The values in the table are not measured but calculated: substitution energy, maximum gap near the Fermi level and change in volume per atom for 13 zirconium-doped crystals, obtained with PBEsol in VASP.

```
crystal    crystal structure                                                              defect  substitution energy (eV)  max. gap near the Fermi level (eV)  change in volume (%)
BaSrTi2O6               Amm2                                          Zr-doped, cell of 30 atoms                      −0.5                               2.122                  2.84
TiZn2O4               P4_322                                          Zr-doped, cell of 28 atoms                      −0.5                               2.415                  2.35
Sc3GaInN5                 Cm                                          Zr-doped, cell of 30 atoms                       0.4                               0.918                  0.55
Sc2GaN3               I4/mmm                                          Zr-doped, cell of 30 atoms                      −3.8                               0.316                  1.28
ScTaO4                I4_1md                                          Zr-doped, cell of 36 atoms                       1.0                               3.194                  1.17
BaTiO3                   R3m  Zr-doped, +1% biaxial strain in the (0001) plane, cell of 35 atoms                      −0.8                               2.323                  0.74
Ga2In3N5                  Cm                                          Zr-doped, cell of 30 atoms                      −2.8                               0.460                  0.66
HfTiO4                  C2/m                                          Zr-doped, cell of 36 atoms                       0.5                               2.709                  0.32
YSc4InN6                C2/m                                          Zr-doped, cell of 36 atoms                       0.0                               0.666                  0.20
La2O3                  P-3m1                                          Zr-doped, cell of 30 atoms                       1.9                               3.586                 −2.46
LuNiSb          half-Heusler                                          Zr-doped, cell of 24 atoms                       0.5                               0.336                 −0.74
AlGa2N3                 Immm                                          Zr-doped, cell of 30 atoms                      −1.7                               1.513                  4.16
ScBiO3                   R3c                                          Zr-doped, cell of 30 atoms                       1.3                               2.907                  0.89
```

- If we order the crystals by maximum gap near the Fermi level, the substitution energy mostly increases along the list as well.
- Check Zr-doped BaTiO3 and Zr-doped LuNiSb for yourself. Zr-doped BaTiO3 has the larger maximum gap near the Fermi level (2.323 eV, against 0.336 eV for Zr-doped LuNiSb), yet its substitution energy (−0.8 eV) is lower than that of Zr-doped LuNiSb (0.5 eV).
- A mean substitution energy of −2.0 eV is found for the 4 crystals that contain gallium, and one of 0.4 eV for the rest.

These are neutral defects. Their energies are for exchange of atoms with the pure elements.